# Point defects in crystals that contain boron: maximum shift of a host atom, outward shift of the neighbours and defect formation energy

Using MACE and MACE-MPA-0, we calculated the maximum shift of a host atom, outward shift of the neighbours and defect formation energy of 15 point defects in crystals that contain boron, and the table that follows lists them for each crystal.

| crystal | crystal structure | defect | max. shift of a host atom (Å) | mean outward shift of neighbours (Å) | defect formation energy (eV) |
|---|---|---|---|---|---|
| LaBC | I4mm | C vacancy, cell of 23 atoms | 1.0 | -1.02 | 0.7 |
| Zn3BN3 | P4/mmm | B vacancy, cell of 27 atoms | 0.4 | 0.44 | 3.3 |
| GaB5As6 | Cm | B vacancy (site 3 of 5), cell of 35 atoms | 0.4 | -0.07 | 0.5 |
| GaBO3 | R-3c | B-on-Ga antisite, cell of 40 atoms | 0.4 | -0.08 | 1.8 |
| Al2FeB6 | C2/m | B vacancy (site 2 of 3), cell of 26 atoms | 0.3 | 0.02 | 1.2 |
| Al6GaBP8 | F-43m | Al-on-P antisite (next to 1 B), cell of 32 atoms | 0.2 | 0.25 | 2.0 |
| RhB | NiAs type | Rh vacancy, cell of 31 atoms | 0.2 | 0.07 | 1.6 |
| Al2B3N5 | C2 | B vacancy (site 2 of 2), cell of 29 atoms | 0.2 | 0.21 | 5.3 |
| BP | I-4m2 | P-on-B antisite, +1.5% biaxial strain in the (001) plane, cell of 32 atoms | 0.2 | 0.18 | 2.7 |
| InBO3 | R-3c | In vacancy, cell of 39 atoms | 0.2 | 0.13 | 8.6 |
| Ti3Co20B6 | Fm-3m | B-on-Co antisite (14-fold site), cell of 29 atoms | 0.2 | -0.05 | 1.2 |
| B6P | R-3m | B vacancy (next to 6 B), cell of 27 atoms | 0.2 | 0.04 | 2.2 |
| NbBO4 | I4_1/amd | Nb vacancy, cell of 35 atoms | 0.1 | 0.11 | 15.2 |
| Fe2CoNiB2 | Fmm2 | Co vacancy, cell of 35 atoms | 0.1 | -0.03 | 1.6 |
| LaPbB12 | P4/mmm | B vacancy (site 2 of 3), cell of 27 atoms | 0.1 | 0.04 | 2.6 |

If you plot the outward shift of the neighbours against the defect formation energy, most points follow a rising trend, so a higher defect formation energy usually means a larger outward shift of the neighbours. You can see an exception in the Nb vacancy in NbBO4 and the Al-on-P antisite in Al6GaBP8: the Nb vacancy in NbBO4 has the higher defect formation energy of the two, 15.2 eV compared with 2.0 eV, and still its outward shift of the neighbours (0.11 Å) is smaller than that of the Al-on-P antisite in Al6GaBP8 (0.25 Å).

The 3 crystals that contain oxygen have a mean defect formation energy of 8.5 eV, while the others average 2.1 eV. The defect formation energy is highest for the Nb vacancy in NbBO4, at 15.2 eV, and lowest for the B vacancy in GaB5As6, at 0.5 eV.

The defect energies are for neutral defects, with atoms exchanged with the pure elements.